Oxygen vacancies: outward shift of the neighbours and maximum shift of a host atom

Calculations with the unnamed plane-wave code at the PBEsol level have now been completed for 14 oxygen vacancies, and the table gives their outward shift of the neighbours and maximum shift of a host atom.

```
crystal    crystal structure                                                                               defect  mean outward shift of neighbours (Å)  max. shift of a host atom (Å)
KLiTa2O6                  R3                                            O vacancy (4-fold site), cell of 29 atoms                                  0.11                          0.880
TaGa2SbO8               Cmmm                                  O vacancy (next to 2 Ga and 1 Ta), cell of 23 atoms                                  0.31                          0.459
NiSb2O4             P4_2/mbc                                  O vacancy (next to 2 Ni and 1 Sb), cell of 27 atoms                                 -0.18                          0.407
Zn3GaInO6                R3m                                            O vacancy (site 5 of 6), cell of 32 atoms                                 -0.11                          0.277
SrTiO3                  Amm2                                            O vacancy (site 1 of 2), cell of 39 atoms                                  0.09                          0.275
BaSrTi2O6                R3m                                            O vacancy (5-fold site), cell of 29 atoms                                  0.18                          0.250
MgZn2O3                I-4m2  O vacancy (next to 4 Zn), −2.4% biaxial strain in the (001) plane, cell of 29 atoms                                 -0.23                          0.231
K6MnO4                P6_3mc                                            O vacancy (8-fold site), cell of 43 atoms                                  0.19                          0.225
Sr2ZrRuO6               I4/m                                            O vacancy (4-fold site), cell of 29 atoms                                  0.01                          0.203
PbSO3                 P2_1/m                                            O vacancy (site 1 of 2), cell of 39 atoms                                 -0.16                          0.181
GeO2                P4_2/mnm                                                          O vacancy, cell of 47 atoms                                 -0.01                          0.164
In2O3                   Pbcn                                            O vacancy (site 1 of 2), cell of 39 atoms                                 -0.01                          0.150
Mg6NiO8                Fm-3m                                            O vacancy (6-fold site), cell of 59 atoms                                  0.15                          0.146
Lu2O3                   Ia-3                                                          O vacancy, cell of 39 atoms                                  0.04                          0.061
```

Ranked by maximum shift of a host atom, the O vacancy in KLiTa2O6 stands at the top with 0.880 Å and the O vacancy in Lu2O3 at the bottom with 0.061 Å. Across these crystals, outward shift of the neighbours does not follow maximum shift of a host atom in any obvious way.